Comparing transverse speed of sound, bulk modulus and refractive index across crystals that contain sodium

All of the numbers in the following table come from calculations with PBE, run in VASP. They give the transverse speed of sound, bulk modulus and refractive index of 10 crystals that contain sodium.

| crystal | structure | transverse speed of sound (km/s) | bulk modulus (GPa) | long-wavelength refractive index |
|---|---|---|---|---|
| Na3LiBr3Cl | R3m | 1.23 | 16 | 1.5 |
| Na3LiBr2Cl2 | Cmm2 | 1.31 | 17 | 1.5 |
| Na3LiCl4 | P-43m | 1.59 | 18 | 1.5 |
| Na4Br3F | Pm-3m | 2.08 | 22 | 1.6 |
| Na6SbPS8 | P-4 | 2.07 | 22 | 2.1 |
| NaLi3Br4 | Pm-3m | 2.10 | 24 | 1.8 |
| CsRbNa4B2O6 | Pmm2 | 2.44 | 46 | 1.7 |
| Na2NbSbO6 | R3 | 2.84 | 74 | 2.0 |
| NaNbO3 | R3c | 3.14 | 102 | 2.3 |
| NaLi2Rh3O6 | C2/m | 3.01 | 119 | 2.7 |

- It can also help to split the table into groups. The 3 crystals that contain chlorine have a mean refractive index of 1.5, while the rest have a mean of 2.0.
- The refractive index and the bulk modulus generally go up together here: where the refractive index is higher, the bulk modulus is usually higher too.
- An exception can be found in Na6SbPS8 and CsRbNa4B2O6. With 2.1, Na6SbPS8 has a higher refractive index than CsRbNa4B2O6 with 1.7, yet its bulk modulus (22 GPa) is lower than the bulk modulus of CsRbNa4B2O6 (46 GPa).